For 6 crystals that contain strontium, bulk modulus, elastic constant C33 and longitudinal speed of sound were calculated with PET-OMat-S, using UPET 0.3.1. The table gives the results.

```
crystal,structure,bulk modulus (GPa),C33 (GPa),longitudinal speed of sound (km/s)
Sr2VGaO6,P4/mmm,149,223.3,7.0
SrCaO2,P4/mmm,92,179.0,6.5
SrLaFe2O5,P4/mmm,114,154.5,5.7
SrPt2O6,P-31m,90,89.0,4.3
Ba2SrSi6,P-3m1,52,73.6,5.0
SrCdGe,P-6m2,39,42.9,3.6
```

Bulk modulus and elastic constant C33 tend to rise together. A higher bulk modulus usually comes with a higher elastic constant C33. SrLaFe2O5 and SrCaO2 go against this. SrLaFe2O5 has the higher bulk modulus (114 GPa against 92 GPa), yet its elastic constant C33 is lower: 154.5 GPa against 179.0 GPa.